# Results for point defects in crystals that contain oxygen: maximum atomic spin moment and maximum gap near the Fermi level

The table lists the maximum atomic spin moment and maximum gap near the Fermi level of 15 point defects in crystals that contain oxygen, which we calculate with HISS in the unnamed plane-wave code. The structures come from a prior relaxation with r2SCAN.

```
crystal,crystal structure,defect,max. spin moment of an atom (μB),max. gap near the Fermi level (eV)
BaGeB2O6,R-3,"Ga-doped, cell of 70 atoms",0.10,6.5
Ag6TeO6,R-3,"Ag vacancy, cell of 25 atoms",0.13,1.5
ZnGeO3,Pnma,"In-doped, cell of 40 atoms",0.21,4.3
Ba3ZnN2O,P4/mmm,"Si-doped, cell of 28 atoms",0.23,1.0
PbTiO3,P4mm,"P-doped, cell of 40 atoms",0.32,2.7
SiO2,P3_221,"Bi-doped, cell of 27 atoms",0.34,4.4
Ti3PbO7,P2_1/m,"In-doped, cell of 44 atoms",0.34,3.1
ScNbO4,P2/c,"Ge-doped, cell of 48 atoms",0.42,4.2
Ba2ZrO4,I4/mmm,"Sc-doped, cell of 35 atoms",0.44,4.6
PbO2,Pbcn,"In-doped, cell of 24 atoms",0.51,1.0
Ta2O5,Cmmm,"C-doped, cell of 28 atoms",1.13,2.9
Ba3MgTaNbO9,P3m1,"Nb interstitial, cell of 31 atoms",1.45,2.6
LiRuBi2O6,P2_1/c,"O vacancy (4-fold site), cell of 39 atoms",1.86,1.4
Ba2LaRuO6,P-1,"S-doped, cell of 40 atoms",1.99,2.6
CoMoTeO6,–,"Mo vacancy, sheet, cell of 35 atoms",2.74,3.9
```

Comparing the maximum atomic spin moment with the maximum gap near the Fermi level, we see no consistent pattern.